Listed here are 13 crystals that contain nitrogen with their mean nearest-neighbour distance and minimum direct gap, as calculated with PBE+D4 in VASP 6.6.1. Unlike the other columns, the mean atomic mass comes from the formula and not from any calculation.

```
crystal    structure  mean nearest-neighbour distance (Å)  mean atomic mass (u)  minimum direct gap (eV)
GaInN2         P-4m2                                 2.02                    53                     0.30
Li3N        P6_3/mmc                                 2.04                     9                     2.21
Ga3InN4         P3m1                                 1.97                    48                     0.68
AlBN2           P3m1                                 1.65                    16                     5.00
GaAlN2        Pmc2_1                                 1.90                    31                     3.06
Al5InN6        P-3m1                                 2.06                    28                     3.29
BN       zinc blende                                 1.56                    12                     8.85
Ba2BeN2       I4/mmm                                 2.00                    62                     0.85
Ba2ZnN2       I4/mmm                                 2.15                    74                     0.52
GaAl3N4        P-4m2                                 1.90                    26                     3.38
Cu6Br3N        Fm-3m                                 2.21                    63                     0.61
AlGa2N3         P3m1                                 1.92                    35                     2.34
AlN      zinc blende                                 1.89                    20                     4.20
```

Of the crystals listed, Cu6Br3N has the largest mean nearest-neighbour distance, 2.21 Å, and BN the smallest, 1.56 Å. On the whole, the minimum direct gap is smaller where the mean nearest-neighbour distance is larger. Compare Al5InN6 and Ga3InN4. Although the mean nearest-neighbour distance of Al5InN6 (2.06 Å) is larger than that of Ga3InN4 (1.97 Å), the minimum direct gap of Al5InN6 (3.29 eV) is larger than that of Ga3InN4 (0.68 eV).